The table lists the substitution energy and maximum gap near the Fermi level of 6 point defects in crystals that contain aluminium, which we calculate with r2SCAN in VASP.

```
crystal   crystal structure                      defect  substitution energy (eV)  max. gap near the Fermi level (eV)
LaAlO3                 R-3c  Ag-doped, cell of 40 atoms                    10.297                                 3.0
AlN               rock salt  Fe-doped, cell of 32 atoms                     3.819                                 2.0
AlAgO2                 R-3m   S-doped, cell of 52 atoms                     4.059                                 1.8
Al2Se3                   R3  Sb-doped, cell of 40 atoms                     2.006                                 1.7
GaAlAs2                  Cm  Zn-doped, cell of 36 atoms                     0.978                                 1.6
Al4GaSb5               Imm2   S-doped, cell of 30 atoms                     0.079                                 0.9
```

The substitution energy tends to rise with the maximum gap near the Fermi level: where the maximum gap near the Fermi level is larger, the substitution energy is mostly higher too. Fe-doped AlN and S-doped AlAgO2 go against this tendency. The maximum gap near the Fermi level of Fe-doped AlN is larger (2.0 eV against 1.8 eV), yet its substitution energy is lower (3.819 eV against 4.059 eV). The defects are neutral, and their energies refer to atoms exchanged with the pure elements.